# Computed density of states near the Fermi level and work function for films that contain oxygen

Runs in CP2K 2026.2 with LDA gave the density of states near the Fermi level and work function of the 6 films that contain oxygen listed in the table. Geometry: relaxed with r2SCAN prior to the calculations recorded here.

```
crystal        crystal structure    film  DOS within 0.2 eV of the Fermi level (states/eV per atom)  work function (eV)
VO2(110)                  rutile  12.8 Å                                                       0.39                 5.8
NaNiO2(100)                 C2/m   7.5 Å                                                       0.31                 5.6
Cd5HgO6(010)                C2/m  15.0 Å                                                       0.18                 5.2
Sc2CO(10-10)                R-3m   4.6 Å                                                       0.35                 4.0
Ca2CuO3(100)                Immm   9.7 Å                                                       0.21                 3.0
NaMoO2(11-20)               R-3m   8.5 Å                                                       0.38                 2.8
```

The density of states near the Fermi level was highest for VO2(110) (0.39 states/eV per atom) and lowest for Cd5HgO6(010) (0.18 states/eV per atom). The density of states near the Fermi level and the work function did not follow each other in any clear way here.